Worked example: the mean nearest-neighbour distance, lattice parameter c, formation energy and band gap of crystals of space group I4_1md that contain oxygen

In this example we consider 8 crystals of space group I4_1md that contain oxygen. For each of them the mean nearest-neighbour distance, lattice parameter c, formation energy and band gap were calculated at the HSE06 level using the unnamed plane-wave code, and the results are collected in the following table.

```
crystal  mean nearest-neighbour distance (Å)  c (Å)  formation energy (eV/atom)  band gap (eV)
HfSnO4                                  2.07   6.43                       -2.62           4.11
TiSnO4                                  1.96   6.16                       -2.40           3.48
HfTiO4                                  1.96   6.17                       -3.37           4.02
InIrO4                                  1.94   6.50                       -0.91           0.00
IrRuO4                                  1.93   6.22                       -0.88           0.00
GaIrO4                                  1.91   6.13                       -1.13           0.00
GeSnO4                                  1.90   6.05                       -1.64           3.15
AlIrO4                                  1.87   5.95                       -1.65           0.00
```

The lattice parameter c ranges from 5.95 Å for AlIrO4 to 6.50 Å for InIrO4. When we compare mean nearest-neighbour distance and lattice parameter c, we find that the two tend to rise together: a larger mean nearest-neighbour distance mostly goes with a larger lattice parameter c. Not every crystal fits this picture. For TiSnO4 the mean nearest-neighbour distance is 1.96 Å, which is larger than the 1.93 Å of IrRuO4, but for IrRuO4 the lattice parameter c is 6.22 Å, and that of TiSnO4, 6.16 Å, is smaller. In the series AlIrO4 5.95 Å, GaIrO4 6.13 Å, InIrO4 6.50 Å, a single element is replaced by the next one down its group, and each replacement raises the lattice parameter c.